**Distance to the site's neighbours, substitution energy and change in volume per atom of point defects in crystals that contain lead**

Below are distance to the site's neighbours, substitution energy and change in volume per atom of 8 point defects in crystals that contain lead. All values were calculated with rev-vdW-DF2 in CP2K.

```
crystal    crystal structure                      defect  mean distance to neighbours (Å)  substitution energy (eV)  change in volume (%)
La4Pb3                 I-43d  Ag-doped, cell of 28 atoms                             3.43                      1.49                  -1.0
Pb3SeS2               I4/mmm   I-doped, cell of 30 atoms                             3.33                      0.52                   2.8
Sn3PbTe4                Cmmm  Sb-doped, cell of 32 atoms                             3.17                      0.96                   0.0
PbTe               rock salt  Cd-doped, cell of 32 atoms                             3.16                      0.47                  -1.2
PbS                rock salt  Se-doped, cell of 32 atoms                             3.08                      0.27                   0.7
GePb             zinc blende  Sb-doped, cell of 32 atoms                             2.99                     -0.13                   1.8
Pb2Bi2Te5              P-3m1  In-doped, cell of 36 atoms                             2.94                      0.24                  -0.9
Pt3Pb             Cu3Au type  Cd-doped, cell of 32 atoms                             2.87                     -1.12                  -1.0
```

Of all crystals here, Ag-doped La4Pb3 has the largest distance to the site's neighbours and Cd-doped Pt3Pb the smallest. Where the substitution energy is higher, the distance to the site's neighbours is usually larger too. Compare Sb-doped Sn3PbTe4 and I-doped Pb3SeS2: the substitution energy is higher for Sb-doped Sn3PbTe4 (0.96 eV, against 0.52 eV), but the distance to the site's neighbours is smaller (3.17 Å, against 3.33 Å). Energies are given for neutral defects, taking the pure elements as the source and sink of atoms.